Crystals of three elements: elastic constant C44, transverse speed of sound and volume per atom

The table below lists the elastic constant C44, transverse speed of sound and volume per atom of 10 crystals of three elements, calculated with PBE+D3 in SIESTA.

\begin{tabular}{lrrrr}
\hline
crystal & structure & C44 (GPa) & transverse speed of sound (km/s) & volume per atom (Å³) \\
\hline
HgCdTe2 & P-4m2 & 20 & 1.45 & 34.35 \\
AlIn2Sb3 & I-4m2 & 29 & 2.13 & 33.83 \\
LiInTe2 & I-42d & 19 & 1.67 & 32.89 \\
Cd4TeSe3 & P-43m & 14 & 1.29 & 29.73 \\
AlInAs2 & P-4m2 & 42 & 2.64 & 26.18 \\
ZnSnAs2 & I-42d & 43 & 2.44 & 25.72 \\
ZnGeAs2 & I-42d & 51 & 2.71 & 23.10 \\
Cs2GeF6 & Fm-3m & 5 & 1.13 & 20.48 \\
RbCaF3 & cubic perovskite & 23 & 3.01 & 18.27 \\
Li4AsH & I4\_1/a & 23 & 2.55 & 14.43 \\
\hline
\end{tabular}

There is a general tendency for the transverse speed of sound and the elastic constant C44 to rise together, though not in every case. RbCaF3 and ZnSnAs2 go against this. The transverse speed of sound of RbCaF3 is higher (3.01 km/s against 2.44 km/s), but its elastic constant C44 is lower than that of ZnSnAs2 (23 GPa against 43 GPa).

Taking the 3 crystals that contain tellurium on their own, their transverse speed of sound averages 1.47 km/s, against 2.37 km/s for the rest. Of all the crystals here, RbCaF3 has the highest transverse speed of sound (3.01 km/s), while Cs2GeF6 has the lowest (1.13 km/s).